This table covers 12 crystals of space group P2/m. Their volume per atom, formation energy and density were calculated with PBE using VASP. Being fixed by the formula, the mean atomic mass is listed for reference and was not calculated.

```
crystal        mean atomic mass (u)  volume per atom (Å³)  formation energy (eV/atom)  density (g/cm³)
Sn6Se5S                       94.93                27.363                     -0.4256              5.8
ZrCrAgS4                      54.19                20.689                     -0.9163              4.3
Ni3CuAg3AuSn4                102.92                17.971                     -0.0102              9.5
TiTaAg2                      111.14                17.542                      0.2311             10.5
AgMo5                         97.94                16.104                      0.2289             10.1
Ti4Si3Ge                      43.54                15.077                     -0.5063              4.8
W3MoSi8                       72.68                13.656                     -0.3766              8.8
Hf2VC3                        73.99                11.413                     -0.7226             10.8
Hf5Nb3N8                      80.20                11.377                     -1.5035             11.7
Ru3WO8                        51.25                10.949                     -1.2938              7.8
ZrHfTi2O8                     41.12                10.237                     -3.0782              6.7
MgZnSi2O6                     24.18                 9.827                     -2.3142              4.1
```

Of the crystals listed, TiTaAg2 has the highest formation energy, 0.2311 eV/atom, and ZrHfTi2O8 the lowest, -3.0782 eV/atom. A higher mean atomic mass goes, on the whole, with a higher formation energy.

Against the trend, Hf5Nb3N8 combines a higher mean atomic mass than Ti4Si3Ge (80.20 u versus 43.54 u) with a lower formation energy (-1.5035 eV/atom versus -0.5063 eV/atom). The 3 crystals that contain oxygen have a mean formation energy of -2.2287 eV/atom. The others average -0.4446 eV/atom.